Here, 10 crystals of space group Cm are listed with their density, band gap and maximum zone-centre phonon frequency without LO shift. Each value was computed with r2SCAN in the unnamed plane-wave code.

| crystal | density (g/cm³) | band gap (eV) | max. phonon at Γ, no LO shift (cm⁻¹) |
|---|---|---|---|
| Sc2GeSnO7 | 4.449 | 4.27 | 969.5 |
| SiSn | 4.533 | 0.00 | 421.4 |
| ZnAlCuSe3 | 4.937 | 1.03 | 380.9 |
| In4SbP3 | 5.013 | 0.18 | 322.5 |
| InAlN2 | 5.500 | 1.62 | 713.8 |
| BaSrTi2O6 | 5.549 | 2.64 | 752.0 |
| Zn2CdTe2O | 6.105 | 0.00 | 475.0 |
| Y2ScInN4 | 6.108 | 1.36 | 600.3 |
| MgAu2SiSe3S | 6.239 | 0.68 | 437.4 |
| GaInN2 | 6.596 | 0.81 | 683.0 |

I could not find a clear trend between the density and the band gap in this table. A mean density of 6.068 g/cm³ is found for the 3 crystals that contain nitrogen. The remaining crystals give a mean of 5.261 g/cm³.